### Table of electron affinity, band gap and ionisation energy: films with (10-10) faces

Below are the electron affinity, band gap and ionisation energy of 19 films with (10-10) faces, as calculated using PBE in CP2K.

```
crystal               crystal structure                     film  electron affinity (eV)  band gap (eV)  ionisation energy (eV)
K2TiF6(10-10)                     P-3m1                   20.2 Å                   2.684           4.70                    7.38
Mg5ZnO6(10-10)                     P31m                    9.9 Å                   2.793           2.75                    5.54
AlN(10-10)                     wurtzite                   10.9 Å                   3.069           2.62                    5.69
V2Tl4O7(10-10)                    P-3m1                    5.3 Å                   3.223           2.55                    5.77
LaI3(10-10)                      P6_3/m                    7.9 Å                   3.818           2.54                    6.35
SiO2(10-10)                      P3_121                   15.9 Å                   5.084           2.41                    7.49
Al5GaN6(10-10)                     P31m                    4.7 Å                   3.463           1.91                    5.37
Mg2Zn3SnSe3S3(10-10)               P31m                   18.1 Å                   3.408           1.31                    4.72
MgZn3O4(10-10)                        –  11 Å, Mg at the surface                   3.924           1.24                    5.16
ZnHgSe2(10-10)                   P6_3mc                    3.7 Å                   4.246           1.19                    5.44
Si(10-10)                      P6_3/mmc          6.6 Å, H-capped                   3.491           1.14                    4.63
SiGe(10-10)                    wurtzite         10.1 Å, H-capped                   3.272           0.88                    4.16
InP(10-10)                     wurtzite                   14.4 Å                   4.460           0.83                    5.29
SiGe3(10-10)                     P6_3mc         10.4 Å, H-capped                   3.660           0.77                    4.43
Al3GaIn2N6(10-10)                  P31m                    4.9 Å                   4.221           0.73                    4.95
NaInO2(10-10)                      R-3m                    5.7 Å                   5.089           0.66                    5.75
AlIn5N6(10-10)                     P31m                   15.8 Å                   4.855           0.50                    5.35
SiSnC2(10-10)                    P6_3mc                    5.8 Å                   4.383           0.40                    4.78
Sc2InN3(10-10)                        –   11 Å, N at the surface                   3.407           0.33                    3.74
```

SiO2(10-10) shows the highest ionisation energy in the table, at 7.49 eV, whilst Sc2InN3(10-10) shows the lowest, at 3.74 eV. The data suggest that the ionisation energy is generally higher for crystals with a larger band gap. This does not hold for every pair. Mg2Zn3SnSe3S3(10-10) has the larger band gap (1.31 eV against 0.66 eV for NaInO2(10-10)), yet its ionisation energy is lower: 4.72 eV against 5.75 eV.